Computed effective electron masses for a set of crystals that contain nitrogen

We compute the effective electron masses of 9 crystals that contain nitrogen with LDA, using VASP, and collect the results in the table below. We derive the mean atomic mass from each formula, independently of the calculations.

| crystal | electron mass (mₑ) | mean atomic mass (u) |
|---|---|---|
| HfNF (half-Heusler) | 0.98 | 70.5 |
| LuYGaN3 (P3m1) | 0.31 | 62.6 |
| ScIn5N6 (P31m) | 0.14 | 58.6 |
| GaInN2 (Pmc2_1) | 0.09 | 53.1 |
| InAlN2 (Pmc2_1) | 0.19 | 42.5 |
| InBN2 (R3m) | 0.20 | 38.4 |
| Ga3AlN4 (Pm) | 0.23 | 36.5 |
| Si3Ge9N16 (P1) | 0.34 | 34.4 |
| BN (P6_3/mmc) | 0.49 | 12.4 |

The mean atomic mass and the effective electron mass show no clear relation in this table. For the 4 entries that contain indium, the average effective electron mass comes to 0.15 mₑ, while the remaining entries average 0.47 mₑ.